The table below lists the lattice parameter c and density of states near the Fermi level of 11 crystals of space group P-62m, all calculated with LDA in SIESTA.

| crystal | c (Å) | DOS within 0.2 eV of the Fermi level (states/eV per atom) |
|---|---|---|
| PdPtSi | 3.542 | 0.17 |
| Zr3Al3PdIr2 | 3.417 | 0.45 |
| Zr3Al3PdRh2 | 3.415 | 0.50 |
| NbRuB | 3.176 | 0.62 |
| NbFeB | 3.158 | 0.68 |
| Ni6Ge2P | 3.147 | 0.22 |
| Al2Pd | 2.977 | 0.32 |
| Al2Ir | 2.944 | 0.24 |
| TaN | 2.874 | 0.10 |
| Al2Ni | 2.871 | 0.36 |
| Ni6Si2B | 2.759 | 0.43 |

In this set of crystals, knowing the density of states near the Fermi level tells us little about the lattice parameter c. Of all the crystals in the table, NbFeB has the highest density of states near the Fermi level, 0.68 states/eV per atom, and TaN the lowest, 0.10 states/eV per atom.